Collected below are the density and volume per atom of 9 elemental crystals, obtained from PBEsol+D4 calculations carried out with GPAW.

```
crystal  structure  density (g/cm³)  volume per atom (Å³)
Li             bcc              0.6                  20.1
Cl            Cmce              2.4                  24.2
Al        P6_3/mmc              2.8                  15.8
C         P6_3/mmc              3.6                   5.6
Ga          P2_1/m              6.6                  17.5
Ge            Cmcm              6.8                  17.8
Sb          I4/mmm              7.9                  25.6
Cd             bcc              9.1                  20.4
Au             bcc             19.2                  17.0
```

The density ranges from 0.6 g/cm³ for Li to 19.2 g/cm³ for Au. No clear relation between density and volume per atom emerges from this table. Density is the mean atomic mass divided by the volume per atom. With the mass in u and the volume in Å³, multiplying by 1.6605 gives g/cm³.